Results: density of states near the Fermi level, mean nearest-neighbour distance and maximum atomic spin moment of films with (010) faces

For 8 films with (010) faces, we calculated the density of states near the Fermi level, mean nearest-neighbour distance and maximum atomic spin moment with PBE in VASP 6.6.1, and the results are collected below.

| crystal | crystal structure | film | DOS within 0.2 eV of the Fermi level (states/eV per atom) | mean nearest-neighbour distance (Å) | max. spin moment of an atom (μB) |
|---|---|---|---|---|---|
| TiVO4(010) | Cmmm | 13.2 Å | 0.372 | 1.8770 | 1.085 |
| CoNiB(010) | Ima2 | 7.5 Å | 0.977 | 1.9989 | 1.398 |
| HfVO4(010) | Cmmm | 10.0 Å | 0.347 | 1.9508 | 1.309 |
| MnNiP(010) | Pnma | 3.4 Å | 0.711 | 2.2917 | 3.268 |
| FeNiB2(010) | Amm2 | 8.7 Å | 0.532 | 1.9342 | 2.037 |
| VWO4(010) | Cmmm | 13.7 Å | 0.480 | 1.9512 | 1.755 |
| TaVO4(010) | Cmmm | 13.5 Å | 0.541 | 1.9688 | 1.776 |
| CrSb2(010) | Pnnm | 3.4 Å | 1.019 | 2.8239 | 3.731 |

In this set, TiVO4(010) has the smallest maximum atomic spin moment, at 1.085 μB, and CrSb2(010) the largest maximum atomic spin moment, at 3.731 μB. A larger maximum atomic spin moment tends to go with a higher density of states near the Fermi level, although not in every case. Comparing FeNiB2(010) and CoNiB(010) shows an exception. The maximum atomic spin moment is larger for FeNiB2(010) (2.037 μB) than for CoNiB(010) (1.398 μB). The density of states near the Fermi level, however, is lower for FeNiB2(010) (0.532 states/eV per atom) than for CoNiB(010) (0.977 states/eV per atom). Averaged over the 4 entries that contain vanadium, the maximum atomic spin moment comes to 1.481 μB, against 2.608 μB for the remaining crystals.